Maximum shift of a host atom, outward shift of the neighbours and defect formation energy of point defects in crystals that contain carbon

Here are 12 point defects in crystals that contain carbon. The columns show maximum shift of a host atom, outward shift of the neighbours and defect formation energy. These are calculated values. The method is MACE-MPA-0+D3(BJ), and the program is MACE.

```
crystal	crystal structure	defect	max. shift of a host atom (Å)	mean outward shift of neighbours (Å)	defect formation energy (eV)
SrMg2CS	P3m1	S vacancy, cell of 29 atoms	0.3	-0.130	4.38
ZnCdC2O6	R-3	O vacancy, cell of 39 atoms	0.4	-0.129	4.80
ZnCO3	R-3c	C vacancy, cell of 39 atoms	0.1	-0.035	9.09
SiC	R3m	C vacancy, +2% biaxial strain in the (111) plane, cell of 53 atoms	0.1	-0.052	3.31
Na2CO3	C2/m	O vacancy (site 1 of 2), cell of 35 atoms	0.5	-0.261	5.01
Si3CO8	C2	O vacancy (site 1 of 4), cell of 23 atoms	0.6	-0.250	5.59
Al2TeC	R3m	C vacancy, cell of 27 atoms	0.6	0.097	0.62
AlAuC2N4	C2/m	N vacancy (site 1 of 2), cell of 23 atoms	0.6	0.152	1.43
HfSiC2	P3m1	C vacancy (site 3 of 6), cell of 35 atoms	0.5	0.163	-0.53
CdCO3	R-3c	O vacancy, cell of 29 atoms	0.5	-0.146	4.91
SiSnC2	P3m1	C vacancy (next to 1 Si), cell of 31 atoms	0.2	-0.005	0.19
Si2SnC3	P3m1	C-on-Si antisite (site 2 of 2), cell of 24 atoms	0.2	-0.197	4.73
```

- The top value of the defect formation energy belongs to the C vacancy in ZnCO3: 9.09 eV. The bottom value belongs to the C vacancy in HfSiC2: -0.53 eV.
- The outward shift of the neighbours and the defect formation energy tend to move in opposite directions. A larger outward shift of the neighbours usually comes with a lower defect formation energy.
- The C vacancy in ZnCO3 and the C-on-Si antisite in Si2SnC3 break this trend. The C vacancy in ZnCO3 has the larger outward shift of the neighbours of the two, -0.035 Å against -0.197 Å. Yet its defect formation energy is higher: 9.09 eV against 4.73 eV.

All defects here carry no charge. Atoms are exchanged with the pure elements.